Below are the volume per atom and density of 7 elemental crystals. The calculations used PBEsol+D4 as implemented in Quantum ESPRESSO.

```
crystal  structure  volume per atom (Å³)  density (g/cm³)
Ir             fcc                  13.8            23.06
Ir             hcp                  13.9            22.93
Pt             fcc                  14.8            21.93
Pt             bcc                  14.9            21.73
Ag             hcp                  16.3            10.99
Nb             bcc                  17.4             8.88
Ga          I4/mmm                  16.9             6.85
```

Of all entries, Ir (fcc) has the highest density (23.06 g/cm³) and Ga the lowest density (6.85 g/cm³). The volume per atom and the density tend to move in opposite directions: a larger volume per atom usually comes with a lower density. Nb and Ga go against this tendency. Nb has the larger volume per atom (17.4 Å³ against 16.9 Å³), yet its density is higher: 8.88 g/cm³ against 6.85 g/cm³. The mean atomic mass of Nb is 92.9 u, that of Ga is 69.7 u. This difference more than makes up for the larger volume per atom of Nb, which is why Nb has the higher density.